In this experiment 8 crystals that contain magnesium were calculated with PBE in SIESTA 5.4.2, and their band gap and effective hole mass are set out below. Structural relaxation preceded these calculations and was done with r2SCAN. Mean atomic masses were obtained from the formulae rather than computed.

| crystal | band gap (eV) | hole mass (mₑ) | mean atomic mass (u) |
|---|---|---|---|
| MgCdSiGeO6 (R3) | 2.69 | 2.174 | 33 |
| MgCdGeSnO6 (R3) | 1.59 | 2.083 | 42 |
| MgZrCdGeO6 (R3) | 3.13 | 2.027 | 40 |
| Mg3Zn2Cd3O8 (Pmm2) | 0.98 | 1.971 | 42 |
| MgZnO2 (Pmmn) | 2.20 | 1.306 | 30 |
| Mg5ZnTe6 (P31m) | 2.31 | 0.411 | 79 |
| Cs2MgPbBr6 (P4/mmm) | 2.07 | 0.205 | 98 |
| MgZnCd6Hg2Se10 (P1) | 0.53 | 0.162 | 98 |

On the whole, the mean atomic mass is lower where the effective hole mass is larger. An exception is MgCdGeSnO6: its effective hole mass is larger than that of MgZnO2 (2.083 mₑ against 1.306 mₑ), yet its mean atomic mass is higher (42 u against 30 u). Of the crystals in the table, MgCdSiGeO6 has the largest effective hole mass, at 2.174 mₑ, and MgZnCd6Hg2Se10 the smallest, at 0.162 mₑ. Dividing the table by whether the crystals contain oxygen gives a mean effective hole mass of 1.912 mₑ for the 5 that do and 0.259 mₑ for those that do not.